# Calculated density and density of states near the Fermi level for crystals that contain zirconium

I calculated the density and density of states near the Fermi level of 10 crystals that contain zirconium with PBE, using VASP, and the table lists the results.

| crystal | density (g/cm³) | DOS within 0.2 eV of the Fermi level (states/eV per atom) |
|---|---|---|
| Zr5C2N3 (C2/m) | 6.9 | 0.25 |
| ZrHfW4 (F-43m) | 15.0 | 0.43 |
| ZrZn2AuPd4 (R-3m) | 10.8 | 0.56 |
| Zr3N (P6_322) | 6.5 | 0.67 |
| Zr2VCo3Si3 (Amm2) | 6.6 | 0.79 |
| ZrTa3C4 (Pmm2) | 11.7 | 0.79 |
| ZrNbCu2 (Amm2) | 7.9 | 0.98 |
| ScZr2Al (Heusler) | 5.0 | 0.99 |
| Zr6Ga2Ag (P-62m) | 7.0 | 1.06 |
| ZrVW (Imma) | 10.2 | 1.20 |

Of the crystals listed, ZrHfW4 has the highest density, 15.0 g/cm³, and ScZr2Al the lowest, 5.0 g/cm³. Between density and density of states near the Fermi level there is no evident link in these data.